### Crystals of space group I4_1/a: minimum optical phonon frequency, elastic constant C11 and longitudinal speed of sound

The table lists 6 crystals of space group I4_1/a together with their minimum optical phonon frequency, elastic constant C11 and longitudinal speed of sound, as calculated with MACE-MPA-0 in MACE. The mean atomic mass is not a calculated result. It follows directly from the formula.

```
crystal  min. optical phonon at Γ (cm⁻¹)  C11 (GPa)  mean atomic mass (u)  longitudinal speed of sound (km/s)
ScAsO4                             162.6     303.80                 30.65                                 7.0
CeAsO4                              98.2     191.45                 46.51                                 5.5
SrWS4                               53.3      61.93                 66.62                                 3.8
Au2PbO4                             50.9      97.21                 95.02                                 3.2
In4Au                               36.9      55.95                131.25                                 2.5
K2Si2O5                            -46.8     115.53                 23.82                                 6.6
```

The elastic constant C11 is highest for ScAsO4 and lowest for In4Au, with values of 303.80 GPa and 55.95 GPa. Where the longitudinal speed of sound is higher, the elastic constant C11 is usually higher too. The trend does not hold for SrWS4 compared with Au2PbO4. With 3.8 km/s against 3.2 km/s, SrWS4 has the higher longitudinal speed of sound, but its elastic constant C11 of 61.93 GPa is lower than that of Au2PbO4, which is 97.21 GPa. The phonon frequencies below follow the usual convention, with imaginary frequencies listed as negative numbers. A structure with any of these is not stable in this form.